We calculated the density, effective electron mass, formation energy and band gap of 13 crystals that contain aluminium with PBE+D3, using CP2K, and collected the results in the table below.

```
crystal,structure,density (g/cm³),electron mass (mₑ),formation energy (eV/atom),band gap (eV)
AlGa2InO6,R3,6.0,0.236,-2.0556,2.388
AlInO3,R3c,6.0,0.277,-2.2606,2.254
AlGa2InSe6,Cm,5.2,0.162,-0.5405,0.370
AlGa4InAs6,C222,5.0,0.022,-0.3416,0.311
AlIn3SbP3,R3m,4.5,0.057,-0.2547,0.320
AlIn2AsP2,P3m1,4.3,0.058,-0.3428,0.485
Al2CuAgS4,I-4,3.8,0.214,-0.9070,1.669
AlGaInP3,P3m1,3.8,0.131,-0.4332,0.836
Al5B2As5P2,R3m,3.6,0.127,-0.2546,0.463
MgAl2N2,R-3m,3.1,0.295,-1.0019,0.642
Al2B2AsN3,Pmm2,2.9,0.378,-0.4114,1.057
NaAlS2,I4_1/amd,2.6,0.567,-1.2416,2.109
Al6AsP5,P3m1,2.6,0.328,-0.6508,1.360
```

The range of formation energy runs from −2.2606 eV/atom for AlInO3 up to −0.2546 eV/atom for Al5B2As5P2. Crystals with a higher formation energy tend to have a smaller band gap. Compare AlIn2AsP2 and AlGa2InSe6. The formation energy is −0.3428 eV/atom for AlIn2AsP2 and −0.5405 eV/atom for AlGa2InSe6, so AlIn2AsP2 has the higher formation energy. Still, its band gap of 0.485 eV is larger than the 0.370 eV of AlGa2InSe6. As a rule, PBE+D3 underestimates band gaps relative to measurement.